# Crystals of three elements: Poisson's ratio, estimated Vickers hardness and bulk modulus

The 9 crystals of three elements in the table below were treated with PET-OMAD-S in UPET 0.3.1, and their calculated Poisson's ratio, estimated Vickers hardness and bulk modulus are listed.

<table>
<tr><th>crystal</th><th>structure</th><th>Poisson's ratio</th><th>estimated Vickers hardness (GPa)</th><th>bulk modulus (GPa)</th></tr>
<tr><td>Si7GeC8</td><td>Pm</td><td>0.1781</td><td>25.84</td><td>208.8</td></tr>
<tr><td>AlB4As5</td><td>Imm2</td><td>0.2111</td><td>12.33</td><td>114.2</td></tr>
<tr><td>Ge3Sn3N8</td><td>P-6</td><td>0.2406</td><td>7.67</td><td>81.0</td></tr>
<tr><td>AlGa4P5</td><td>I-4m2</td><td>0.2649</td><td>6.66</td><td>79.1</td></tr>
<tr><td>Si2GeSn</td><td>P-4m2</td><td>0.2664</td><td>5.46</td><td>65.8</td></tr>
<tr><td>Si3Ge4Sn</td><td>P-43m</td><td>0.2853</td><td>5.10</td><td>67.5</td></tr>
<tr><td>GaIn2P3</td><td>P3m1</td><td>0.2889</td><td>5.07</td><td>68.4</td></tr>
<tr><td>In2AsP</td><td>P3m1</td><td>0.3011</td><td>4.08</td><td>58.9</td></tr>
<tr><td>In4Sb3P</td><td>Cm</td><td>0.3144</td><td>2.93</td><td>45.8</td></tr>
</table>

Ranking the crystals by estimated Vickers hardness gives precisely the opposite order to ranking them by Poisson's ratio, with no exceptions. The highest Poisson's ratio in the table is that of In4Sb3P (0.3144), and the lowest is that of Si7GeC8 (0.1781).